## Computed work function and density of states near the Fermi level of films that contain rhenium

Below you find the work function and density of states near the Fermi level for 7 films that contain rhenium. The numbers are calculated values. We used r2SCAN in VASP 6.6.1.

| crystal | crystal structure | film | work function (eV) | DOS within 0.2 eV of the Fermi level (states/eV per atom) |
|---|---|---|---|---|
| ThReB4(010) | Cmmm | 9.5 Å | 3.118 | 0.368 |
| UReB4(010) | Cmmm | 4.6 Å | 3.230 | 0.659 |
| HfReSi(10-10) | P-62m | 12.0 Å | 4.262 | 0.432 |
| MgReN2(11-20) | P6_3/mmc | 5.8 Å | 4.399 | 0.501 |
| RuRe3(100) | Imm2 | 8.2 Å | 4.538 | 0.701 |
| AlRe2B2(110) | Cmmm | 8.8 Å | 4.820 | 0.535 |
| ReW3(010) | Immm | 8.9 Å | 4.962 | 0.868 |

ReW3(010) has the largest work function in the table, at 4.962 eV. ThReB4(010) has the smallest work function, at 3.118 eV. In most cases a higher density of states near the Fermi level goes with a larger work function. Compare UReB4(010) with MgReN2(11-20). The density of states near the Fermi level is 0.659 states/eV per atom for UReB4(010) and 0.501 states/eV per atom for MgReN2(11-20). By the tendency, you would expect the opposite of what we find: the work function of UReB4(010) is smaller, 3.230 eV against 4.399 eV. Among the crystals that contain boron, 3 in all, the mean work function is 3.723 eV. Among the others it is 4.540 eV.